We calculated the band gaps of 13 crystals that contain oxygen with LDA, using VASP. The table shows the results. All structures used here had first been relaxed with PBEsol. The mean atomic mass was not calculated with the method above. It follows from the chemical formula.

```
crystal           band gap (eV)  mean atomic mass (u)
TiNbO4 (R-3m)              0.00                  34.1
BiSbP2O8 (Pm)              3.59                  43.4
MgSnO2 (P2_1/m)            1.69                  43.8
NaLaZr2O6 (Imm2)           3.74                  44.0
Zr2HfTiO8 (Amm2)           2.70                  44.7
NaTaO3 (R3c)               2.70                  50.4
SbO2 (C2/c)                2.17                  51.3
Sr4SnPbO8 (C2/m)           2.06                  57.5
SrHfO3 (I4/mcm)            4.01                  62.8
SrHfO3 (Pnma)              4.13                  62.8
Ba2TaSnO6 (R-3m)           0.00                  67.0
Cd2HgO3 (R-3m)             0.00                  78.9
LiHg5O3F5 (R3m)            0.00                  82.3
```

MgSnO2 and NaLaZr2O6 have nearly the same mean atomic mass (43.8 u and 44.0 u) but clearly different band gaps (1.69 eV and 3.74 eV). The band gap does not follow the mean atomic mass in any clear way for these crystals. For the 3 crystals that contain hafnium, the mean band gap comes to 3.61 eV. The remaining crystals have a mean of 1.59 eV.